Films with (100) faces, with band gap, electron affinity and ionisation energy

For each of 12 films with (100) faces, band gap, electron affinity and ionisation energy are given. These were obtained with LDA, run in CP2K 2026.2. Relaxation of the structures was done earlier, with PBE, a different method.

| crystal | crystal structure | film | band gap (eV) | electron affinity (eV) | ionisation energy (eV) |
|---|---|---|---|---|---|
| Ge3SnPb2(100) | I-4m2 | 4.5 Å | 0.41 | 4.18 | 4.590 |
| Al3Ga2InSb6(100) | C2 | 13.3 Å | 0.70 | 4.15 | 4.856 |
| Ga2In3As5(100) | I-4m2 | 8.5 Å | 0.71 | 4.22 | 4.938 |
| Sn4PbSe5(100) | I4/mmm | 8.6 Å | 0.76 | 4.10 | 4.863 |
| Sc3GaN4(100) | I4/mmm | 11.2 Å | 0.82 | 3.47 | 4.284 |
| Al2AsP(100) | P-4m2 | 13.9 Å | 0.86 | 4.66 | 5.527 |
| YZnAsO(100) | P4/nmm | 7.9 Å | 0.88 | 2.97 | 3.843 |
| YScAlN3(100) | C2/m | 14.4 Å | 0.91 | 2.69 | 3.607 |
| In2SeS(100) | Pmn2_1 | 4.1 Å | 1.02 | 4.70 | 5.720 |
| ZrSO(100) | P4/nmm | 14.4 Å | 1.26 | 5.00 | 6.264 |
| LaAl2BiO6(100) | I-42m | 8.1 Å | 2.15 | 4.14 | 6.292 |
| TiO2(100) | C2/m | 5.9 Å | 3.15 | 5.03 | 8.179 |

Where the ionisation energy is higher, the electron affinity is usually larger as well. The trend is not followed by LaAl2BiO6(100) and Ga2In3As5(100). The ionisation energy of LaAl2BiO6(100) is higher (6.292 eV, against 4.938 eV for Ga2In3As5(100)), while the electron affinity of LaAl2BiO6(100), at 4.14 eV, is smaller than the 4.22 eV of Ga2In3As5(100).